# Data for crystals that contain hafnium: band gaps

The table lists the band gaps of 14 crystals that contain hafnium, calculated with PBE0 in VASP. Crystal structures were relaxed beforehand with PBE+D3(BJ). Mean atomic masses are derived from the formulas, not from the calculations.

```
crystal,structure,mean atomic mass (u),band gap (eV)
ZrHfBr2Cl6,P1,64,5.148
HfPtS4,P2/m,84,2.012
ZrHfBr8,P2,91,4.620
HfTiI8,P2,124,2.550
HfCl4,P2/c,64,5.981
ZrHfI4Cl4,P2,92,3.564
ZrHfCl8,P2,55,5.656
HfSeS,P3m1,97,1.923
HfTiSn3Se5S5,P3m1,76,1.438
HfSn3Se8,P-3m1,97,1.269
ZrHf2Se6,P-3m1,102,1.459
Hf2TiSe3S3,P3m1,82,1.467
ZrHfBr6Cl2,P1,82,4.721
ZrHfBr4Cl4,P2,73,4.797
```

HfCl4 has the largest band gap in the table, 5.981 eV. The smallest is that of HfSn3Se8, 1.269 eV. Crystals with a larger band gap tend to have a lower mean atomic mass. A deviation: HfTiI8 has band gap 2.550 eV and mean atomic mass 124 u, while HfTiSn3Se5S5 has band gap 1.438 eV and mean atomic mass 76 u. Although the band gap of HfTiI8 is larger, its mean atomic mass is higher. Averaged over the 6 crystals that contain chlorine, the band gap is 4.978 eV. The average over the others is 2.092 eV.